# Calculated change in volume per atom and substitution energy for aluminium-doped crystals

The table lists the change in volume per atom and substitution energy of 16 aluminium-doped crystals, all calculated with PBE in the unnamed plane-wave code.

| crystal | crystal structure | defect | change in volume (%) | substitution energy (eV) |
|---|---|---|---|---|
| HgS | P6_3mc | Al-doped, cell of 36 atoms | -0.8 | -1.84 |
| ZrSi2Ge2SnN8 | Pm | Al-doped, cell of 42 atoms | 0.1 | -1.31 |
| Si3Ge3N8 | Cc | Al-doped, cell of 28 atoms | 0.3 | -1.22 |
| KMn2As2 | I4/mmm | Al-doped, cell of 25 atoms | 2.1 | -0.39 |
| Ti3WSi8 | Amm2 | Al-doped, cell of 48 atoms | 0.2 | -0.20 |
| NiPtIr2Si4 | Pm | Al-doped, cell of 32 atoms | 0.4 | -0.05 |
| SiGe4Sn3 | Cm | Al-doped, cell of 32 atoms | -1.6 | 0.02 |
| Si7Ge6Sn | R3m | Al-doped, cell of 42 atoms | 0.4 | 0.09 |
| SiGe7 | P-43m | Al-doped, cell of 64 atoms | -0.3 | 0.15 |
| NaSnP | P6_3mc | Al-doped, cell of 24 atoms | -1.8 | 0.20 |
| SiGe3 | R3m | Al-doped, cell of 64 atoms | 0.1 | 0.22 |
| GaSn | I-4m2 | Al-doped, cell of 32 atoms | -1.0 | 0.32 |
| TaSiC2 | P3m1 | Al-doped, cell of 48 atoms | 0.6 | 0.52 |
| Si3Ge2SnN8 | Pm | Al-doped, cell of 42 atoms | 1.3 | 0.55 |
| ZrPdSn | half-Heusler | Al-doped, cell of 24 atoms | -0.7 | 0.78 |
| SiO2 | P4_2/mnm | Al-doped, cell of 24 atoms | 1.7 | 0.83 |

Al-doped SiO2 reaches the highest substitution energy in the table (0.83 eV), while Al-doped HgS has the lowest (-1.84 eV). We find no clear link between the substitution energy and the change in volume per atom for this set of crystals. Crystals that contain nitrogen (3 in the table) reach a mean substitution energy of -0.66 eV, compared with 0.05 eV for the rest.